For 10 crystals of two elements, the density of states near the Fermi level and maximum atomic spin moment were calculated with WC in FLEUR and are given in the table. Structure relaxation had been done separately with PBE.

```
crystal,structure,DOS within 0.2 eV of the Fermi level (states/eV per atom),max. spin moment of an atom (μB)
Co2Cu,P4/mmm,1.463,1.780
CoH,rock salt,0.638,1.223
Fe2Ni3,I4/mmm,0.741,2.636
GdCo5,P6/mmm,1.671,6.772
Fe5W3,Im-3m,1.070,2.412
Mg7Mn,Fm-3m,0.684,3.825
ErBi,rock salt,8.443,2.505
NdO,zinc blende,5.763,3.390
Fe3Co5,Pmm2,0.886,2.744
Fe2Au3,I4/mmm,0.750,2.926
```

Among these crystals, the maximum atomic spin moment is largest for GdCo5 (6.772 μB) and smallest for CoH (1.223 μB). The table shows no clear relation between the maximum atomic spin moment and the density of states near the Fermi level.